**Calculated maximum gap near the Fermi level and maximum atomic spin moment for point defects in crystals that contain silicon**

The table lists the maximum gap near the Fermi level and maximum atomic spin moment of 9 point defects in crystals that contain silicon, all calculated with PBE+D3(BJ) in SIESTA 5.4.2. All structures had been relaxed with PBE before the properties were calculated with a different method.

| crystal | crystal structure | defect | max. gap near the Fermi level (eV) | max. spin moment of an atom (μB) |
|---|---|---|---|---|
| Si4GeSnN8 | Pm | Si vacancy (site 1 of 4), cell of 27 atoms | 1.397 | 0.9 |
| Si2Ge3SnN8 | Pm | Ge vacancy (site 3 of 3), cell of 27 atoms | 1.080 | 0.8 |
| Si5GeN8 | Pm | Si vacancy (site 2 of 5), cell of 27 atoms | 3.322 | 0.8 |
| Si2GeN4 | P2_1/m | C-doped, cell of 28 atoms | 2.465 | 0.7 |
| Si3N4 | I-43d | C-doped, cell of 28 atoms | 2.311 | 0.6 |
| SnSiO4 | P-42_1m | Sn vacancy, cell of 23 atoms | 1.466 | 0.5 |
| SiO2 | P3_221 | Ga-doped, cell of 27 atoms | 5.066 | 0.2 |
| Ca2SiCO6 | R32 | 12.5% Na | 3.779 | 0.1 |
| Mg2SiGeO6 | R3 | In-doped, cell of 40 atoms | 3.584 | 0.1 |

The maximum atomic spin moment and the maximum gap near the Fermi level largely run against each other: a larger maximum atomic spin moment usually comes with a smaller maximum gap near the Fermi level. Not every pair fits, however. Compared with the Sn vacancy in SnSiO4, the Si vacancy in Si5GeN8 has the larger maximum atomic spin moment, 0.8 μB against 0.5 μB, and still its maximum gap near the Fermi level of 3.322 eV is larger than the 1.466 eV of the Sn vacancy in SnSiO4. The mean maximum atomic spin moment is 0.2 μB for the 4 crystals that contain oxygen and 0.8 μB for those that do not.